# Calculated electron affinity, minimum direct gap and ionisation energy for films that contain phosphorus

For this part of the report we calculated the electron affinity, minimum direct gap and ionisation energy of 10 films that contain phosphorus using HSEsol in VASP, and the results are collected in the table. The geometries were relaxed first, using PBE, and then kept fixed for these calculations.

| crystal | crystal structure | film | electron affinity (eV) | minimum direct gap (eV) | ionisation energy (eV) |
|---|---|---|---|---|---|
| Lu2Sc2BiSb2P(11-20) | – | 9 Å, P at the surface | 3.8 | 1.035 | 4.424 |
| In3SbP2(100) | I-4m2 | 8.8 Å | 3.9 | 1.222 | 5.164 |
| Al5SbAs3P(010) | Imm2 | 8.2 Å | 4.1 | 1.839 | 5.497 |
| AlInSbP(11-20) | P3m1 | 6.5 Å | 4.2 | 1.713 | 5.606 |
| AlIn2As2P(11-20) | P3m1 | 8.4 Å | 3.8 | 1.857 | 5.652 |
| HgSnPN(11-20) | P3m1 | 7.9 Å | 4.5 | 1.353 | 5.750 |
| AlIn2AsP2(11-20) | P3m1 | 8.3 Å | 3.8 | 2.067 | 5.781 |
| AlP(110) | zinc blende | 5.8 Å | 5.0 | 1.227 | 6.096 |
| Al2InP2N(11-20) | P3m1 | 3.7 Å | 3.5 | 2.957 | 6.280 |
| Al2InP3(11-20) | P3m1 | 4.0 Å | 3.5 | 2.963 | 6.352 |

Looking at the minimum direct gap, the two ends are Al2InP3(11-20) (2.963 eV) and Lu2Sc2BiSb2P(11-20) (1.035 eV). In general, the minimum direct gap and the ionisation energy go up together, although not in every case. One case that goes against this is Al5SbAs3P(010) compared with AlP(110). With a minimum direct gap of 1.839 eV against 1.227 eV, Al5SbAs3P(010) has the larger minimum direct gap, but its ionisation energy of 5.497 eV is lower than the 6.096 eV of AlP(110). The 7 crystals that contain aluminium have a mean minimum direct gap of 2.089 eV, compared with 1.203 eV for the others.